# Computed density and mean nearest-neighbour distance of selected crystals of space group Imm2 that contain sulfur

This table reports calculated density and mean nearest-neighbour distance for 7 crystals of space group Imm2 that contain sulfur. The calculations used Stillinger-Weber in LAMMPS 22 Jul 2025. Mean atomic masses were determined from the formulas and are not computed results.

```
crystal     mean atomic mass (u)  density (g/cm³)  mean nearest-neighbour distance (Å)
ZnCd4S5                       68             4.72                                 2.46
Cd5Te4S                      110             5.74                                 2.70
CdHg2TeSeS                   125             7.27                                 2.62
Zn5TeSe2S2                    68             4.92                                 2.43
Cd5Se4S                       91             5.58                                 2.58
Zn2HgSeS2                     79             5.83                                 2.41
Zn5Te2Se2S                    77             5.22                                 2.48
```

In most cases, the mean nearest-neighbour distance is larger where the mean atomic mass is higher. The tendency does not hold for Zn2HgSeS2 relative to ZnCd4S5: with 79 u against 68 u, Zn2HgSeS2 has the higher mean atomic mass, but its mean nearest-neighbour distance of 2.41 Å is smaller than that of ZnCd4S5, 2.46 Å. The mean nearest-neighbour distance ranges from 2.41 Å for Zn2HgSeS2 to 2.70 Å for Cd5Te4S.